**Band gap, electron affinity and ionisation energy of films with (010) faces**

We calculated the band gap, electron affinity and ionisation energy of 12 films with (010) faces with RPBE, using GPAW 26.7.0, and the results are collected in the table. Before these calculations, the structures had been relaxed with a different method, PBEsol.

<table>
<tr><th>crystal</th><th>crystal structure</th><th>film</th><th>band gap (eV)</th><th>electron affinity (eV)</th><th>ionisation energy (eV)</th></tr>
<tr><td>AlInCu2O4(010)</td><td>C2/m</td><td>4.6 Å</td><td>0.43</td><td>3.934</td><td>4.4</td></tr>
<tr><td>AlGa2Sb3(010)</td><td>Imm2</td><td>13.0 Å</td><td>0.64</td><td>3.725</td><td>4.4</td></tr>
<tr><td>AlIn2P3(010)</td><td>Imm2</td><td>6.1 Å</td><td>0.69</td><td>4.458</td><td>5.2</td></tr>
<tr><td>GaInN2(010)</td><td>Cm</td><td>5.0 Å</td><td>0.69</td><td>4.476</td><td>5.2</td></tr>
<tr><td>Ta2O5(010)</td><td>Pmmn</td><td>19.5 Å</td><td>0.78</td><td>4.683</td><td>5.5</td></tr>
<tr><td>Si3Sn(010)</td><td>Fmm2</td><td>9.6 Å, H-capped</td><td>0.91</td><td>3.496</td><td>4.4</td></tr>
<tr><td>Ga4Sb2AsP(010)</td><td>Cm</td><td>8.3 Å</td><td>0.92</td><td>3.687</td><td>4.6</td></tr>
<tr><td>GaIn2As2P(010)</td><td>Cm</td><td>8.3 Å</td><td>1.25</td><td>3.723</td><td>5.0</td></tr>
<tr><td>AlInAsP(010)</td><td>Cc</td><td>12.2 Å</td><td>1.29</td><td>3.827</td><td>5.1</td></tr>
<tr><td>AlGa3As2P2(010)</td><td>Cm</td><td>3.9 Å</td><td>1.88</td><td>3.411</td><td>5.3</td></tr>
<tr><td>HfTiO4(010)</td><td>P2_12_12</td><td>5.1 Å</td><td>2.96</td><td>3.640</td><td>6.6</td></tr>
<tr><td>BaCSNCl(010)</td><td>P2_1/m</td><td>9.1 Å</td><td>4.06</td><td>1.561</td><td>5.6</td></tr>
</table>

No crystal in the table exceeds Ta2O5(010) in electron affinity, which reaches 4.683 eV there, and none falls below BaCSNCl(010), at 1.561 eV. The band gap and the electron affinity tend to run against each other. Where the band gap is larger, the electron affinity is mostly smaller. The tendency does not always hold. For Ta2O5(010) the band gap is 0.78 eV, for AlInCu2O4(010) it is 0.43 eV. The electron affinity of Ta2O5(010) is 4.683 eV, which is larger than the 3.934 eV of AlInCu2O4(010).